We look at 11 crystals of space group P2 that contain oxygen. Their minimum direct gaps were calculated with SCAN. The code was VASP. The structures used here come from an earlier relaxation with PBE. Unlike the other columns, the mean atomic mass is not computed. The formula gives it.

\begin{tabular}{lrr}
\hline
crystal & minimum direct gap (eV) & mean atomic mass (u) \\
\hline
SiGe2PbO8 & 1.25 & 42 \\
HfSiGe2O8 & 3.28 & 40 \\
ZrSiGeO6 & 5.07 & 32 \\
SiGe2SnO8 & 2.39 & 35 \\
HfSiGeO6 & 4.95 & 42 \\
LuScTa2O8 & 4.54 & 59 \\
AlAgMo2O8 & 1.22 & 38 \\
SiGeSnO6 & 3.27 & 35 \\
Lu2TaNbO8 & 4.10 & 63 \\
NaAlMo2O8 & 2.69 & 31 \\
AlAuMo2O8 & 0.61 & 45 \\
\hline
\end{tabular}

Is minimum direct gap related to mean atomic mass in this table? Not in any clear way. Consider the 3 crystals that contain molybdenum. On average their minimum direct gap is 1.51 eV. The remaining crystals average 3.61 eV. ZrSiGeO6 has the largest minimum direct gap, at 5.07 eV. AlAuMo2O8 has the smallest, at 0.61 eV.